The table lists the effective electron mass and minimum direct gap of 12 crystals that contain aluminium, calculated with PBE in GPAW 26.7.0.

```
crystal      structure  electron mass (mₑ)  minimum direct gap (eV)
Al3GaIn2As6         Cm               0.044                      0.5
Al4SbAs3         P-43m               0.132                      0.8
AlInS3             R3c               0.132                      1.5
BaAl4PbTe8        P422               0.303                      1.7
Al2CS              R3m               0.332                      1.8
Al6AsP5           P3m1               0.351                      1.9
ScTaAl2O7         Cmmm               0.495                      2.1
YAl3B2N6          P3m1               1.571                      2.6
ZnAl4CdO8        F-43m               0.317                      3.1
HfAl2PbO6         Imm2               1.140                      3.3
YAlO3           I4/mcm               0.657                      3.7
YAl3O6              R3               0.415                      5.0
```

As a tendency, the minimum direct gap was larger for crystals with a larger effective electron mass. One exception was YAl3B2N6: its effective electron mass was larger than that of YAl3O6 (1.571 mₑ against 0.415 mₑ), yet its minimum direct gap was smaller (2.6 eV against 5.0 eV). The comparison of Al6AsP5 with ZnAl4CdO8 gave another exception. Al6AsP5 had the larger effective electron mass, at 0.351 mₑ against 0.317 mₑ, and yet its minimum direct gap was smaller, at 1.9 eV against 3.1 eV. At 1.571 mₑ, YAl3B2N6 showed the largest effective electron mass of the table. Al3GaIn2As6 showed the smallest effective electron mass, at 0.044 mₑ. The mean effective electron mass was 0.881 mₑ for the 3 crystals that contain yttrium, and 0.361 mₑ for the rest.

Calculations of this kind did not show whether all of these crystals can be made, and some exist only on paper.